Crystals of space group P3m1 that contain sulfur and their band gaps

We calculated the band gaps of 15 crystals of space group P3m1 that contain sulfur with LDA, using Quantum ESPRESSO 7.5. The results are given in the table. Before these calculations, the structures were relaxed with PBEsol. Mean atomic masses are taken from the formulas, not from the calculations.

| crystal | band gap (eV) | mean atomic mass (u) |
|---|---|---|
| NaYSO | 3.13 | 40 |
| Mg2Zn2SeS3 | 1.76 | 44 |
| MgCdSeS | 1.47 | 62 |
| CaZn2Cd3S6 | 1.23 | 58 |
| Zn6BeHgS8 | 1.09 | 54 |
| Mg3HgSeS3 | 1.06 | 56 |
| Be3HgSeS3 | 1.04 | 50 |
| Zn3HgSeS3 | 0.56 | 71 |
| Zn2Pb2TeSe2S | 0.49 | 108 |
| Cd2SeS | 0.48 | 84 |
| Cd8Te5S3 | 0.00 | 102 |
| Zn2Cd2TeSe2S | 0.00 | 84 |
| Zn6HgPbS8 | 0.00 | 66 |
| Sn2SeS | 0.00 | 87 |
| Zn2Hg2TeSe2S | 0.00 | 106 |

Where the mean atomic mass is higher, the band gap is usually smaller. For MgCdSeS and Be3HgSeS3 the order is not as expected. MgCdSeS has a higher mean atomic mass (62 u against 50 u) and a larger band gap (1.47 eV against 1.04 eV). Crystals that contain tellurium (4 of them) have a mean band gap of 0.12 eV, compared with 1.07 eV for the others.

Calculated with LDA, band gaps are usually smaller than in measurements.